# Comparing elastic constant C12 and density across crystals that contain antimony

We calculated the elastic constant C12 and density of 11 crystals that contain antimony with MACE-MPA-0+D3(BJ). The calculations were run in MACE 0.3.16. The results are in the table.

| crystal | structure | C12 (GPa) | density (g/cm³) |
|---|---|---|---|
| BiSbI6 | R3 | 4 | 5.6 |
| Sb2Te2Se | R3m | 24 | 6.5 |
| InAlSb2 | P-4m2 | 26 | 5.1 |
| In2SbP | P-4m2 | 34 | 5.3 |
| Ga4CdSb4S | R3m | 39 | 5.4 |
| GaSb | wurtzite | 42 | 5.6 |
| Ba2YbSbO6 | Fm-3m | 49 | 7.2 |
| Al7Sb3As4 | R3m | 51 | 4.0 |
| Li2NbSbO6 | R-3 | 63 | 5.0 |
| Ba2BiSbO6 | Fm-3m | 70 | 7.2 |
| K3TaSb2O9 | P-3m1 | 80 | 5.9 |

K3TaSb2O9 has the highest elastic constant C12 in the table, at 80 GPa. BiSbI6 has the lowest elastic constant C12, at 4 GPa. The density does not tell us much about the elastic constant C12 in this table. There is no clear pattern.